## Calculated volume per atom and density for crystals of space group P4mm

We calculated the volume per atom and density of 9 crystals of space group P4mm with revPBE. The calculations were run in VASP, and the results are collected in the table below. The mean atomic mass is not a result of the calculations. It follows directly from the chemical formula.

```
crystal,volume per atom (Å³),mean atomic mass (u),density (g/cm³)
Hf2Si2PI,20.9,95.17,7.6
Zr2TaWN2,15.1,95.88,10.6
Ti2TaWN2,12.6,81.42,10.7
TaWMo2N2,12.4,97.45,13.1
ZrTaCu2,16.6,99.82,10.0
Hf2Si2PCl,17.4,79.93,7.6
Hf2Si2PBr,18.8,87.34,7.7
Sr2SnBiP2,30.9,94.15,5.1
CoBiO3,12.1,63.18,8.6
```

- The volume per atom ranges from 12.1 Å³ for CoBiO3 to 30.9 Å³ for Sr2SnBiP2.
- The density and the volume per atom tend to run in opposite directions here. Where the density is higher, the volume per atom is mostly smaller.
- Compare Zr2TaWN2 with CoBiO3: the density of Zr2TaWN2 is higher (10.6 g/cm³ against 8.6 g/cm³), while its volume per atom is larger (15.1 Å³ against 12.1 Å³). This runs against the tendency.
- Zr2TaWN2 has more volume per atom than CoBiO3 and is still denser. The heavier atoms of Zr2TaWN2, with a mean mass of 95.88 u compared with 63.18 u, account for this, since density is mean atomic mass divided by volume per atom.
- A mean volume per atom of 22.0 Å³ is found for the 4 crystals that contain phosphorus, against 13.8 Å³ for all other crystals in the table.

With revPBE, calculated volumes tend to be slightly too large, and the densities correspondingly slightly too low.